## Density, mean nearest-neighbour distance and formation energy of crystals of three elements

Using VASP with PBEsol, we obtained the density, mean nearest-neighbour distance and formation energy of 9 crystals of three elements, listed in the table below.

| crystal | structure | density (g/cm³) | mean nearest-neighbour distance (Å) | formation energy (eV/atom) |
|---|---|---|---|---|
| Hf3GeO8 | P3 | 3.829 | 1.8501 | -2.9028 |
| HfTi7N4 | Imm2 | 6.338 | 2.0596 | -1.4595 |
| CeHfO4 | P4/nmm | 8.988 | 2.2391 | -3.5344 |
| FeNi2Se4 | spinel | 6.950 | 2.2631 | -0.3025 |
| ZrTa3Si4 | Pm | 9.975 | 2.5152 | -0.5979 |
| SrGa2Ir3 | P6/mmm | 12.727 | 2.6452 | -0.4600 |
| Pd5Pt3Mo4 | C2 | 14.179 | 2.7041 | -0.2575 |
| CuAg2Sn | Pm | 9.834 | 2.7656 | 0.0111 |
| AgAu3Pd2 | C2/m | 15.726 | 2.8161 | -0.0745 |

At the top of the formation energy range stands CuAg2Sn with 0.0111 eV/atom. At the bottom stands CeHfO4 with -3.5344 eV/atom. In most pairs of crystals, the one with the larger mean nearest-neighbour distance also has the higher formation energy. CeHfO4 and Hf3GeO8 go against this tendency. CeHfO4 has the larger mean nearest-neighbour distance (2.2391 Å against 1.8501 Å), yet its formation energy, -3.5344 eV/atom, is lower than that of Hf3GeO8, -2.9028 eV/atom.